### Calculated effective hole mass and band gap of crystals of four elements

This table lists the effective hole mass and band gap of 11 crystals of four elements. All values were calculated with PBE in FLEUR. The crystal structures were relaxed beforehand with a different method, PBEsol.

```
crystal            hole mass (mₑ)  band gap (eV)
MgCdHgSe3 (P3m1)              0.1          0.306
YSc2Al2N5 (R-3m)              0.4          0.424
ZrCdAu6Se6 (R3)               0.8          0.476
ScInBN3 (P3m1)                0.6          1.191
Sc2InBN4 (R-3m)               0.7          1.253
Y2Al3In3N8 (R-3m)             0.7          1.474
YGa2InO6 (P-3m1)              2.0          1.991
LiTa2AgO6 (R32)               1.9          2.029
LaAlPbO4 (I4mm)               0.6          2.406
Al2GaInO6 (P-3m1)             1.5          2.724
ScAl2GaN4 (P-42m)             2.6          3.012
```

ScAl2GaN4 has the largest effective hole mass in the table, at 2.6 mₑ. The smallest effective hole mass belongs to MgCdHgSe3, at 0.1 mₑ. Across the table, a larger band gap tends to go with a larger effective hole mass. Compare LaAlPbO4 with ZrCdAu6Se6. Although LaAlPbO4 has the larger band gap (2.406 eV, against 0.476 eV), its effective hole mass of 0.6 mₑ is smaller than the 0.8 mₑ of ZrCdAu6Se6. Averaging the effective hole mass over the 3 crystals that contain gallium gives 2.0 mₑ. The same average over the other crystals gives 0.7 mₑ. Band gaps calculated with PBE are usually smaller than measured ones.